### Films with (100) faces and their net spin moment per atom and density of states near the Fermi level

I ran optB88-vdW calculations in SIESTA for 9 films with (100) faces. The table gives their net spin moment per atom and density of states near the Fermi level. I took structures that had already been relaxed with PBEsol.

```
crystal         crystal structure                   film  net moment per atom (μB)  DOS within 0.2 eV of the Fermi level (states/eV per atom)
CoRuSi2(100)                 P2_1                  9.1 Å                      0.00                                                       0.48
TiCrO4(100)                  Cmmm                  9.6 Å                      0.33                                                       0.35
CoPdGe(100)                P4/nmm                  5.4 Å                      0.29                                                       1.04
LaYFe2Si2(100)                  –  8 Å, Y at the surface                      0.37                                                       0.80
ZrFe2Si2(100)              I4/mmm                  5.7 Å                      0.28                                                       1.07
CoNiCu(100)                  Imm2                  3.7 Å                      0.82                                                       1.33
CoPd(100)                    Pmmn                  7.9 Å                      1.10                                                       1.10
Ti2V2CN(100)                 C2/m                 10.2 Å                      0.10                                                       0.77
Co4NiPt2(100)                C2/m                  4.2 Å                      1.30                                                       1.35
```

The density of states near the Fermi level of Co4NiPt2(100) is the highest here, 1.35 states/eV per atom. The density of states near the Fermi level of TiCrO4(100) is the lowest, 0.35 states/eV per atom. Crystals with a larger net spin moment per atom mostly have a higher density of states near the Fermi level as well. It is a tendency, not a strict rule. TiCrO4(100) and ZrFe2Si2(100) go against this. TiCrO4(100) has the larger net spin moment per atom, 0.33 μB against 0.28 μB. Yet its density of states near the Fermi level is lower, 0.35 states/eV per atom against 1.07 states/eV per atom. Averaged over the 5 crystals that contain cobalt, the density of states near the Fermi level is 1.06 states/eV per atom. For the rest it is 0.75 states/eV per atom.